**Distance to the site's neighbours and substitution energy in a set of point defects in crystals that contain tantalum**

This entry holds the distance to the site's neighbours and substitution energy of 20 point defects in crystals that contain tantalum, as calculated with PBEsol in the unnamed plane-wave code.

| crystal | crystal structure | defect | mean distance to neighbours (Å) | substitution energy (eV) |
|---|---|---|---|---|
| LiTaO3 | R3c | Au-doped, cell of 70 atoms | 1.9930 | 11.4 |
| TiTaSi2 | P-6m2 | Hf-doped, cell of 36 atoms | 2.8274 | -0.1 |
| Ba4Ta2O9 | P6_3/m | Nb-doped, cell of 30 atoms | 1.8812 | 0.6 |
| TaCo2 | cubic Laves | Rh-doped, cell of 24 atoms | 2.4226 | 0.1 |
| TaSeS | – | Cl-doped, sheet, cell of 36 atoms | 2.6690 | -0.4 |
| HfTa4C5 | R-3m | Ti-doped, cell of 40 atoms | 2.2281 | 0.2 |
| ScTaO4 | P2/c | Mo-doped, cell of 24 atoms | 1.9770 | 4.0 |
| Ba2LaTaO6 | R-3 | Se-doped, cell of 30 atoms | 2.6766 | 3.5 |
| Ta2GaC | P6_3/mmc | Zr-doped, cell of 32 atoms | 2.2458 | -0.6 |
| K3Ta2NbO9 | P4/mmm | F-doped, cell of 60 atoms | 2.1786 | -0.8 |
| Ta5Si3 | I4/mcm | Sb-doped, cell of 32 atoms | 2.8438 | 1.8 |
| TaMoCN | P-6m2 | P-doped, cell of 32 atoms | 2.3445 | 1.7 |
| ZrHfTaSe6 | – | Sb-doped, sheet, cell of 27 atoms | 2.8383 | 1.8 |
| TaNbAsP | Imm2 | Si-doped, cell of 36 atoms | 2.5769 | 0.8 |
| CaTa4O11 | P6_322 | Hf-doped, cell of 32 atoms | 2.0630 | 1.1 |
| TiTaSi4 | F222 | Ge-doped, cell of 36 atoms | 2.8417 | 0.4 |
| TaAlO4 | C2/m | Cl-doped, cell of 36 atoms | 2.4680 | 5.7 |
| Zr5TaGe4 | P4/m | In-doped, cell of 30 atoms | 2.8428 | 2.0 |
| TaAl5Rh4 | P4/mmm | Zn-doped, cell of 40 atoms | 2.5800 | 1.0 |
| TaNO | C2/m | Pb-doped, cell of 48 atoms | 2.2449 | 8.3 |

Au-doped LiTaO3 has the highest substitution energy here, at 11.4 eV, and F-doped K3Ta2NbO9 the lowest, at -0.8 eV. Substitution energy and distance to the site's neighbours do not appear to be connected in any clear way here. The mean substitution energy is 4.2 eV for the 8 crystals that contain oxygen and 0.7 eV for the rest. The energies listed are for neutral defects, where atoms are exchanged with the pure elements.